**Calculated electron affinity, band gap and ionisation energy of films with (10-10) faces**

Calculated electron affinity, band gap and ionisation energy are given for 7 films with (10-10) faces, using LDA as implemented in SIESTA. Prior to these calculations, the geometries were relaxed using r2SCAN.

| crystal | crystal structure | film | electron affinity (eV) | band gap (eV) | ionisation energy (eV) |
|---|---|---|---|---|---|
| YAuO2(10-10) | P6_3/mmc | 12.2 Å | 3.053 | 2.7 | 5.71 |
| GaSb(10-10) | wurtzite | 3.7 Å | 3.822 | 1.2 | 5.07 |
| SiGe(10-10) | wurtzite | 6.8 Å, H-capped | 3.562 | 1.1 | 4.62 |
| InN(10-10) | wurtzite | 6.1 Å | 4.653 | 0.8 | 5.44 |
| Zn2CdHg3Se3S3(10-10) | P31m | 18.5 Å | 4.777 | 0.8 | 5.56 |
| MgZn2Cd3O6(10-10) | P31m | 15.2 Å | 5.010 | 0.7 | 5.75 |
| MgPb3S4(10-10) | R-3m | 3.5 Å | 4.177 | 0.3 | 4.45 |

Crystals with a larger band gap tend to have a smaller electron affinity. An exception is Zn2CdHg3Se3S3(10-10), whose band gap of 0.8 eV exceeds that of MgPb3S4(10-10) (0.3 eV), yet whose electron affinity (4.777 eV) is larger than that of MgPb3S4(10-10) (4.177 eV). With 2.7 eV, the band gap of YAuO2(10-10) is the largest in the set. At the other end, MgPb3S4(10-10) has 0.3 eV.